## Electron affinity and band gap across a set of films that contain lithium

This update covers 15 films that contain lithium, with the electron affinity and band gap of each calculated with PBE in VASP.

| crystal | crystal structure | film | electron affinity (eV) | band gap (eV) |
|---|---|---|---|---|
| LiHF2(11-20) | R-3m | 4.6 Å | 1.343 | 7.142 |
| LiH(110) | rock salt | 12.6 Å | 1.363 | 2.953 |
| Li2BrCl(110) | P4/mmm | 5.3 Å | 1.668 | 5.311 |
| LiC(100) | Immm | 7.3 Å | 2.594 | 3.400 |
| Li3PS4(100) | I-42m | 5.6 Å | 3.037 | 2.682 |
| Li2HfF6(11-20) | P-31m | 7.5 Å | 3.129 | 4.492 |
| Li4SiGeS6(010) | Cm | 17.7 Å | 3.589 | 2.365 |
| LiGaTe2(110) | I-42d | 4.5 Å | 3.742 | 2.120 |
| LiGeBO4(100) | I-4 | 11.4 Å | 3.802 | 3.393 |
| Li3PSe4(100) | I-42m | 11.9 Å | 3.894 | 1.437 |
| LiInTe2(11-20) | P3m1 | 6.9 Å | 4.240 | 1.181 |
| LiAg3Cl4(100) | C2/m | 12.8 Å | 4.312 | 1.766 |
| Li2Ga2TeSe3(11-20) | – | 8 Å, Te at the surface | 4.414 | 1.242 |
| LiPS3(110) | C2/m | 16.9 Å | 4.456 | 1.977 |
| LiGaO2(110) | P4/mmm | 4.2 Å | 4.626 | 1.198 |

Where the band gap is larger, the electron affinity is usually smaller. A case that breaks the pattern is Li2HfF6(11-20) next to LiH(110). Its band gap is larger, 4.492 eV compared with 2.953 eV, and still its electron affinity is larger, 3.129 eV compared with 1.363 eV.

LiGaO2(110) comes out on top for electron affinity with 4.626 eV, while LiHF2(11-20) sits at the bottom with 1.343 eV. The mean electron affinity is 4.261 eV among the 3 crystals that contain gallium and 3.119 eV among those that don't.